# Data set of crystals of space group Pmm2: band gap, lattice parameter a and bulk modulus

For 11 crystals of space group Pmm2 we calculated the band gap, lattice parameter a and bulk modulus with LDA, using SIESTA 5.4.2, and collected the results in the table below.

| crystal | band gap (eV) | a (Å) | bulk modulus (GPa) |
|---|---|---|---|
| AlGaPN | 0.0 | 3.4654 | 123.16 |
| CuAg2Sn | 0.0 | 4.5567 | 120.72 |
| Mg3AsP | 1.2 | 4.2268 | 53.07 |
| WMo3Te8 | 0.6 | 3.4992 | 53.23 |
| Ti2IBrN2 | 0.0 | 3.3932 | 62.35 |
| AlGaBiP | 0.0 | 4.1333 | 60.62 |
| Mg2ZnHgTe3S | 0.6 | 4.3281 | 47.76 |
| Ag3Sb | 0.0 | 3.1015 | 109.06 |
| Mg3CdTe3Se | 1.7 | 4.4603 | 43.70 |
| Mg3CdTe2SeS | 1.5 | 4.3391 | 47.13 |
| MgSn3O4 | 0.4 | 3.7569 | 37.61 |

The band gap and the bulk modulus mostly move in opposite directions: a larger band gap usually comes with a lower bulk modulus. Mg3AsP and MgSn3O4 are an example where the tendency fails: the band gap of Mg3AsP is larger (1.2 eV against 0.4 eV), and still its bulk modulus, 53.07 GPa, is higher than the 37.61 GPa found for MgSn3O4. Of the crystals listed, AlGaPN has the highest bulk modulus (123.16 GPa) and MgSn3O4 the lowest (37.61 GPa). Averaging the bulk modulus over the 5 crystals that contain magnesium gives 45.85 GPa. The same average over the other crystals gives 88.19 GPa.

Expect the LDA band gaps to be smaller than measured ones in most cases. Calculations of this kind do not tell us whether all of these crystals can actually be made. Some of them exist only on paper.